The following 11 point defects in crystals that contain antimony are listed with their defect formation energy and density of states near the Fermi level, as calculated in CP2K with PBE.

| crystal | crystal structure | defect | defect formation energy (eV) | DOS within 0.4 eV of the Fermi level (states/eV per atom) |
|---|---|---|---|---|
| GaIn2SbAs2 | P-3m1 | Sb vacancy, −0.8% biaxial strain in the (0001) plane, cell of 23 atoms | 0.025 | 0.44 |
| Ag3Sb | Pmm2 | Ag vacancy (site 1 of 3), cell of 31 atoms | 0.259 | 0.31 |
| Ga3SbS4 | I4/mmm | S vacancy (next to 5 Ga and 1 Sb), cell of 31 atoms | 0.453 | 0.25 |
| NiSbTe4 | P2/m | Sb-on-Ni antisite, cell of 24 atoms | 0.511 | 0.56 |
| AlInSbAs | R3m | In-on-Sb antisite, cell of 28 atoms | 1.232 | 0.18 |
| NiSb2 | Pnnm | Ni vacancy, cell of 23 atoms | 1.323 | 0.47 |
| Ga4Sb3As | P3m1 | As-on-Ga antisite (site 4 of 4), cell of 32 atoms | 1.334 | 0.10 |
| AlGa4Sb3As2 | R3m | Al-on-Sb antisite (site 3 of 3), cell of 30 atoms | 1.457 | 0.19 |
| AlGaSbP | R3m | P vacancy, cell of 27 atoms | 2.603 | 0.22 |
| Hf2CuSb3 | P-4m2 | Sb vacancy (8-fold site), cell of 23 atoms | 3.023 | 0.55 |
| ScSb | rock salt | Sc-on-Sb antisite, cell of 32 atoms | 5.604 | 0.44 |

The highest defect formation energy belongs to the Sc-on-Sb antisite in ScSb, at 5.604 eV. The lowest belongs to the Sb vacancy in GaIn2SbAs2, at 0.025 eV. Sorting by defect formation energy gives no clear pattern in density of states near the Fermi level. Although the Ni vacancy in NiSb2 and the As-on-Ga antisite in Ga4Sb3As are nearly equal in defect formation energy, at 1.323 eV and 1.334 eV, their density of states near the Fermi level differs clearly, at 0.47 states/eV per atom and 0.10 states/eV per atom.

Defect energies are for neutral defects, with atoms exchanged with the pure elements.